**Table of volume per atom, density and band gap for crystals that contain cadmium**

This entry covers 16 crystals that contain cadmium. Their volume per atom, density and band gap were calculated with WC, using Quantum ESPRESSO.

| crystal | structure | volume per atom (Å³) | density (g/cm³) | band gap (eV) |
|---|---|---|---|---|
| ScCdAg2 | Heusler | 18.384 | 8.43 | 0.000 |
| Ca3CdF8 | Pm-3m | 13.258 | 4.01 | 4.986 |
| ZnCdSeS | P3m1 | 23.422 | 5.12 | 0.600 |
| MgCd3Cu2O6 | P31m | 13.758 | 5.88 | 0.000 |
| KLiCdTe2 | I-4m2 | 30.189 | 4.55 | 1.303 |
| CdHgSeS | P3m1 | 26.836 | 6.56 | 0.000 |
| Zn3CdSe4 | P3m1 | 23.733 | 5.46 | 0.743 |
| ZnCdTe2 | Pmn2_1 | 31.103 | 5.78 | 0.802 |
| ZnCdO2 | P-4m2 | 13.853 | 6.29 | 0.000 |
| ZnCdTe2 | P3m1 | 31.138 | 5.77 | 0.673 |
| CdAu | NiAs type | 21.615 | 11.88 | 0.000 |
| CaCdF4 | P4/mmm | 13.211 | 4.79 | 4.087 |
| MgAl4CdO8 | F-43m | 10.103 | 4.37 | 3.488 |
| CdO | rock salt | 13.045 | 8.17 | 0.000 |
| CdF2 | fluorite | 13.088 | 6.36 | 2.867 |
| KCdF3 | cubic perovskite | 17.032 | 4.07 | 2.891 |

The 4 crystals that contain fluorine have a mean band gap of 3.708 eV. The others have a mean of 0.634 eV. The density tends to fall as the band gap rises. Some crystals do not follow this. CdF2 has a larger band gap than ZnCdSeS, at 2.867 eV against 0.600 eV. Yet its density is higher, at 6.36 g/cm³ against 5.12 g/cm³.